## Calculated values of elastic constant C12 and Debye temperature for crystals of four elements

The following table gives calculated values of the elastic constant C12 and Debye temperature for 11 crystals of four elements. All calculations were carried out with MACE-MPA-0 in MACE.

```
crystal       structure  C12 (GPa)  elastic Debye temperature (K)
Nb2VCN2            I4mm        258                            590
ZrHf2CN2         I4/mmm        173                            554
LaScAl2O6         P-3m1        114                            539
HfNiBi2O6            R3        114                            322
KYHf2O6           Fm-3m         78                            490
Cr4AlAuS8         F-43m         73                            343
YPbPSe           P4/mmm         64                            250
MgHgSn2As4          I-4         42                            169
In8Sb3As3P2        P3m1         39                            205
SnPbSeS             R3m         29                            189
Cs2Sr2Br3Cl3      P-4m2          6                            162
```

The highest elastic constant C12 in the table was that of Nb2VCN2, 258 GPa, and the lowest was that of Cs2Sr2Br3Cl3, 6 GPa. Where the Debye temperature was higher, the elastic constant C12 was mostly higher too. An exception was found in KYHf2O6 and HfNiBi2O6. Although the Debye temperature was higher for KYHf2O6 (490 K) than for HfNiBi2O6 (322 K), the elastic constant C12 of KYHf2O6 was lower: 78 GPa against 114 GPa.